## Ionisation energy and minimum direct gap of sheets that contain selenium

Below are 15 sheets that contain selenium with their ionisation energy and minimum direct gap. All values were calculated with rev-vdW-DF2 using Quantum ESPRESSO.

\begin{tabular}{lrrr}
\hline
crystal & form & ionisation energy (eV) & minimum direct gap (eV) \\
\hline
PbBi2Se4 & single layer & 6.21 & 1.194 \\
GeSn2Se6 & single layer & 6.10 & 0.793 \\
ZrHf3Se8 & single layer & 5.73 & 0.552 \\
Ge2Bi2Se5 & single layer & 5.73 & 0.857 \\
ZrHf2Se6 & 2 layers & 5.69 & 0.504 \\
InSe & single layer & 5.61 & 1.849 \\
MoSe2 & turned 180°, Se over Se & 5.55 & 1.513 \\
MgIn2Se4 & 2 layers & 5.50 & 0.468 \\
Ge2Sb2Se5 & single layer & 5.48 & 0.739 \\
PdSeO3 & single layer & 5.38 & 1.293 \\
Pt3Se4S2 & 2 layers & 5.36 & 0.585 \\
Mg2Al2Se5 & 2 layers & 5.19 & 1.287 \\
Ge6Sn2Se5S3 & single layer & 4.90 & 1.185 \\
Ge3SnSe4 & 2 layers & 4.85 & 1.113 \\
WTeSe & 4 layers & 4.40 & 1.335 \\
\hline
\end{tabular}

- Values of minimum direct gap range from 0.468 eV for MgIn2Se4 to 1.849 eV for InSe.
- The data show no evident relation between the ionisation energy and the minimum direct gap.
- Compare MoSe2 and Ge2Sb2Se5: close in ionisation energy (5.55 eV, 5.48 eV), they are well apart in minimum direct gap (1.513 eV, 0.739 eV).